**Calculated density of states near the Fermi level, elastic constant C13, transverse speed of sound and elastic constant C33 for crystals of three elements**

This page collects calculated values of density of states near the Fermi level, elastic constant C13, transverse speed of sound and elastic constant C33 for 13 crystals of three elements. All calculations were carried out in the unnamed plane-wave code with HSE06.

| crystal | structure | DOS within 0.2 eV of the Fermi level (states/eV per atom) | C13 (GPa) | transverse speed of sound (km/s) | C33 (GPa) |
|---|---|---|---|---|---|
| BaMgGa3 | I-4m2 | 0.289 | 26.7 | 2.62 | 81.23 |
| Zr3C2N | I4/mmm | 0.174 | 112.9 | 5.35 | 530.37 |
| Ca2Ti2O5 | P4/mmm | 0.112 | 75.3 | 4.27 | 188.81 |
| La2CuPd | P4/mmm | 0.818 | 43.3 | 1.52 | 93.38 |
| Nb6CN2 | P-31m | 0.273 | 188.6 | 4.04 | 470.78 |
| Y3Mg2Al | P-3m1 | 0.693 | 12.7 | 3.13 | 126.92 |
| NbRhIr2 | P4/mmm | 0.274 | 228.9 | 3.61 | 547.40 |
| Rh2WMo | P4/mmm | 0.394 | 200.9 | 3.53 | 545.18 |
| AlCo2Ge2 | P-3m1 | 0.262 | 114.4 | 3.14 | 404.96 |
| Y3Zn2Pd | P4/mmm | 0.522 | 47.1 | 2.40 | 101.84 |
| Al2W3Mo3 | R32 | 0.360 | 177.3 | 3.46 | 426.90 |
| GaPd5P | P4/mmm | 0.098 | 120.1 | 2.61 | 278.93 |
| VRuGe | P-6m2 | 0.465 | 69.1 | 2.83 | 452.26 |

The highest transverse speed of sound in the table belongs to Zr3C2N (5.35 km/s), and the lowest to La2CuPd (1.52 km/s). The transverse speeds of sound and elastic constants C33 broadly follow each other: where the transverse speed of sound is higher, the elastic constant C33 is mostly higher too.

One departure concerns Ca2Ti2O5 and VRuGe. The transverse speed of sound is 4.27 km/s for Ca2Ti2O5 and 2.83 km/s for VRuGe, while the elastic constant C33 is 188.81 GPa and 452.26 GPa respectively, so the elastic constant C33 of Ca2Ti2O5 is lower despite the higher transverse speed of sound. A mean transverse speed of sound of 2.18 km/s is found for the 3 crystals that contain palladium, against 3.60 km/s for all other entries.